Using SIESTA and PBEsol, we calculated the density of states near the Fermi level and maximum atomic spin moment for 8 point defects in crystals that contain cobalt, and the table shows the results. For the geometry, an earlier relaxation with r2SCAN was used.

```
crystal   crystal structure                                                             defect  DOS within 0.4 eV of the Fermi level (states/eV per atom)  max. spin moment of an atom (μB)
Fe2CoGe               F-43m                                         Ni-doped, cell of 32 atoms                                                       0.64                              2.63
Co7Rh3                 P3m1                                                           14.3% Fe                                                       1.29                              2.52
Co                      fcc                                         Sb-doped, cell of 27 atoms                                                       1.14                              1.67
TaAlCo2             Heusler                                          W-doped, cell of 32 atoms                                                       0.60                              1.00
Co2B                 I4/mcm                                                              25% P                                                       1.06                              0.88
NbAlCo2             Heusler                                       Al vacancy, cell of 31 atoms                                                       0.63                              0.85
Co4SiGe              Pmc2_1  Ge-on-Co antisite (next to 8 Co, 2 Ge and 3 Si), cell of 24 atoms                                                       0.93                              0.83
Co9Ge4B2              I-42m                                        B vacancy, cell of 29 atoms                                                       1.08                              0.66
```

Whatever the maximum atomic spin moment, the density of states near the Fermi level seems to go its own way in this table. Of all the crystals here, Co7Rh3 with 14.3% Fe has the highest density of states near the Fermi level (1.29 states/eV per atom) and W-doped TaAlCo2 the lowest (0.60 states/eV per atom).